### Worked example: maximum gap near the Fermi level and maximum atomic spin moment of point defects in crystals that contain oxygen

The maximum gap near the Fermi level and maximum atomic spin moment of 10 point defects in crystals that contain oxygen appear in the table that follows. They come from calculations with LDA, carried out in Quantum ESPRESSO 7.5. The crystal structures had been relaxed beforehand with PBEsol.

| crystal | crystal structure | defect | max. gap near the Fermi level (eV) | max. spin moment of an atom (μB) |
|---|---|---|---|---|
| LaMg2TaO6 | R-3 | Ba-doped, cell of 40 atoms | 4.0 | 0.08 |
| LaYO3 | P-3m1 | 16.7% Ba | 4.0 | 0.12 |
| SiO2 | C2 | As-doped, cell of 36 atoms | 2.5 | 0.30 |
| ZrHfO4 | P2_1 | 12.5% N | 2.3 | 0.57 |
| Sr2CaTeO6 | P2_1/c | 8.33% N | 2.2 | 0.57 |
| Al2GaInO6 | R3 | 16.7% N | 2.1 | 0.52 |
| Na2GeO3 | Cmc2_1 | Sb-doped, cell of 36 atoms | 1.8 | 0.17 |
| MgZnO2 | I-42d | Mg vacancy, +0.75% biaxial strain in the (001) plane, cell of 31 atoms | 1.8 | 0.35 |
| LaScTa2O8 | Cm | P-doped, cell of 24 atoms | 1.5 | 0.33 |
| AlInO3 | R32 | Pb-doped, cell of 40 atoms | 1.2 | 0.13 |

Setting the maximum atomic spin moment against the maximum gap near the Fermi level, we find no consistent pattern in these crystals. Splitting the table, the mean maximum gap near the Fermi level is 3.2 eV for the 3 crystals that contain lanthanum and 2.0 eV for the remaining ones.